Crystals of three elements: band gap and maximum zone-centre phonon frequency without LO shift

This page collects 11 crystals of three elements together with their band gap and maximum zone-centre phonon frequency without LO shift, which we calculated with PBEsol using VASP. The mean atomic mass is not a result of the calculations but follows directly from the chemical formula. It is worth remembering that PBEsol usually gives band gaps smaller than those found in measurements.

| crystal | structure | band gap (eV) | max. phonon at Γ, no LO shift (cm⁻¹) | mean atomic mass (u) |
|---|---|---|---|---|
| AlGaO3 | R32 | 4.0 | 700 | 28.9 |
| VInO4 | C2/m | 2.9 | 967 | 38.3 |
| ScGaN2 | R3m | 2.2 | 639 | 35.7 |
| YTlS2 | P6_3/mmc | 1.3 | 303 | 89.4 |
| NaLi2Sb | Heusler | 0.7 | 303 | 39.7 |
| NbPtRu2 | Heusler | 0.0 | 149 | 122.5 |
| NiAgSn2 | P-3m1 | 0.0 | 216 | 101.0 |
| GaPt5P | P4/mmm | 0.0 | 364 | 153.7 |
| AlCuRu | half-Heusler | 0.0 | 288 | 63.9 |
| TiNbSi2 | Cmmm | 0.0 | 383 | 49.2 |
| TaNbSb2 | Pc | 0.0 | 255 | 129.3 |

Crystals with a higher maximum zone-centre phonon frequency without LO shift mostly have a larger band gap as well, although the trend is not strict. TiNbSi2 and YTlS2 break the pattern: TiNbSi2 has the higher maximum zone-centre phonon frequency without LO shift of the two (383 cm⁻¹ versus 303 cm⁻¹), and still its band gap (0.0 eV) is smaller than that of YTlS2 (1.3 eV). VInO4 shows the highest maximum zone-centre phonon frequency without LO shift in this set, 967 cm⁻¹, and NbPtRu2 the lowest, 149 cm⁻¹.